### Crystals of space group P3m1: formation energy and elastic constant C11

The formation energy and elastic constant C11 were calculated for 18 crystals of space group P3m1. The method is MACE-MPA-0. The program is MACE.

```
crystal,formation energy (eV/atom),C11 (GPa)
TaVMoC3,-0.31,541.9
Zr2Nb4C3N3,-0.93,512.8
CoRuMo2,0.20,296.0
FeCoPd,0.08,251.7
Al2CoPt,-0.29,205.1
MnCoPd,0.10,204.0
Ga6AsN5,-0.35,202.5
LaErO3,-3.62,182.2
Hg2SiGeN4,0.38,179.0
Si8Ge3Sn,0.06,129.3
Si12SnC3,0.27,122.3
EuZn2SeC,-0.23,119.9
Ga3SbP2,-0.28,105.1
Cu2SeS,-0.16,84.9
YAlP2,-0.72,81.2
GePb3C2,1.09,76.1
Mo5Ge6Pb,0.32,57.9
SrMgCuBi2,-0.33,51.5
```

The formation energy is highest for GePb3C2 (1.09 eV/atom) and lowest for LaErO3 (−3.62 eV/atom). In this table, the elastic constant C11 does not follow the formation energy in any clear way. Mean formation energy of the 4 crystals that contain germanium: 0.46 eV/atom. Mean formation energy of the others: −0.47 eV/atom.